**Distance to the site's neighbours, maximum atomic spin moment and density of states near the Fermi level for a set of point defects in crystals that contain nickel**

The following 6 point defects in crystals that contain nickel were calculated with PBEsol, using VASP 6.6.1. For each crystal the table shows the distance to the site's neighbours, maximum atomic spin moment and density of states near the Fermi level.

<table>
<tr><th>crystal</th><th>crystal structure</th><th>defect</th><th>mean distance to neighbours (Å)</th><th>max. spin moment of an atom (μB)</th><th>DOS within 0.4 eV of the Fermi level (states/eV per atom)</th></tr>
<tr><td>LaFeNi4</td><td>P-6m2</td><td>12.5% Co</td><td>2.42</td><td>2.54</td><td>1.2</td></tr>
<tr><td>Co2NiAg</td><td>P3m1</td><td>12.5% Cu</td><td>2.52</td><td>1.74</td><td>1.1</td></tr>
<tr><td>FeNi</td><td>C2</td><td>16.7% Co</td><td>2.47</td><td>2.60</td><td>1.0</td></tr>
<tr><td>Fe2Co3Ni3</td><td>P-4m2</td><td>16.7% Al</td><td>2.49</td><td>2.69</td><td>0.9</td></tr>
<tr><td>Al4Co2NiAg</td><td>Pmmm</td><td>25% Au</td><td>2.60</td><td>0.65</td><td>0.5</td></tr>
<tr><td>Al4Co2NiIr</td><td>P4/mmm</td><td>Zn-doped, cell of 32 atoms</td><td>2.69</td><td>0.49</td><td>0.4</td></tr>
</table>

Crystals with a higher density of states near the Fermi level mostly have a smaller distance to the site's neighbours, though this is a tendency and not a strict rule. Compare Co2NiAg with 12.5% Cu with FeNi with 16.7% Co. Although Co2NiAg with 12.5% Cu has the higher density of states near the Fermi level (1.1 states/eV per atom versus 1.0 states/eV per atom), its distance to the site's neighbours of 2.52 Å is larger than the 2.47 Å of FeNi with 16.7% Co.